### Table of outward shift of the neighbours and maximum shift of a host atom for point defects in crystals that contain indium

For 11 point defects in crystals that contain indium, outward shift of the neighbours and maximum shift of a host atom were computed using MACE-MPA-0+D3(BJ) in MACE 0.3.16, and the results are collected below.

| crystal | crystal structure | defect | mean outward shift of neighbours (Å) | max. shift of a host atom (Å) |
|---|---|---|---|---|
| Al3GaIn2N6 | Cm | Al vacancy (site 1 of 3), cell of 35 atoms | 0.197 | 0.3 |
| In2Ge2O7 | Fd-3m | In vacancy, cell of 43 atoms | 0.082 | 0.1 |
| Y2GaInN4 | R-3m | In-on-Ga antisite, cell of 32 atoms | 0.067 | 0.1 |
| Al2InSbAs2 | Imm2 | Al-on-As antisite (next to 2 Al and 2 In), cell of 30 atoms | 0.014 | 0.1 |
| AlIn3SbP3 | R3m | P-on-Al antisite, cell of 32 atoms | -0.004 | 0.3 |
| AlIn3Sb3N | R3m | Al-on-Sb antisite, +1.2% biaxial strain in the (0001) plane, cell of 32 atoms | -0.134 | 0.3 |
| Al2GaInP4 | P-42m | In vacancy, cell of 31 atoms | -0.258 | 0.3 |
| GaIn2As3 | I-4m2 | In vacancy, cell of 29 atoms | -0.390 | 0.4 |
| In5As2P3 | Cm | P vacancy (site 2 of 3), cell of 29 atoms | -0.453 | 0.5 |
| GaInP2 | P3m1 | P vacancy (site 6 of 6), cell of 35 atoms | -0.480 | 0.5 |
| In6SbAsP4 | C222 | In vacancy (next to 1 As, 2 P and 1 Sb), cell of 23 atoms | -0.619 | 2.2 |

Sorting by maximum shift of a host atom puts the crystals roughly, but not strictly, in order of falling outward shift of the neighbours. The Al vacancy in Al3GaIn2N6 and the Al-on-As antisite in Al2InSbAs2 go against this: the Al vacancy in Al3GaIn2N6 has the larger maximum shift of a host atom (0.3 Å against 0.1 Å), yet its outward shift of the neighbours is larger, 0.197 Å against 0.014 Å.

At 0.197 Å, the outward shift of the neighbours of the Al vacancy in Al3GaIn2N6 is the largest in the set, while the In vacancy in In6SbAsP4 sits at the bottom with -0.619 Å. The 5 crystals that contain phosphorus have a mean outward shift of the neighbours of -0.363 Å. The others average -0.027 Å.